The table below lists density, band gap and volume per atom for 10 crystals that contain sulfur, calculated with WC in Quantum ESPRESSO. Unlike the other columns, mean atomic mass follows from the formula and was not calculated.

| crystal | structure | mean atomic mass (u) | density (g/cm³) | band gap (eV) | volume per atom (Å³) |
|---|---|---|---|---|---|
| Al2S3 | R-3c | 30 | 2.91 | 2.4 | 17.1 |
| NaLiZnS2 | I-4m2 | 32 | 2.85 | 2.0 | 18.5 |
| Ba2S3 | I4_1md | 74 | 4.43 | 1.4 | 27.8 |
| Sc2S3 | C2/m | 37 | 2.99 | 1.0 | 20.7 |
| ZrHfS4 | P-4m2 | 66 | 5.51 | 0.7 | 20.0 |
| SiS2 | Pa-3 | 31 | 3.30 | 0.0 | 15.5 |
| YS | rock salt | 60 | 4.91 | 0.0 | 20.5 |
| CdHg3S4 | Pm-3m | 105 | 8.62 | 0.0 | 20.3 |
| HgS | rock salt | 116 | 9.46 | 0.0 | 20.4 |
| La3Te2S | I4/mmm | 117 | 6.46 | 0.0 | 30.1 |

In most cases, the crystal with the higher mean atomic mass also has the larger volume per atom. The tendency breaks for CdHg3S4 and Sc2S3. Although the mean atomic mass of CdHg3S4 (105 u) is higher than that of Sc2S3 (37 u), the volume per atom of CdHg3S4 (20.3 Å³) is smaller than that of Sc2S3 (20.7 Å³).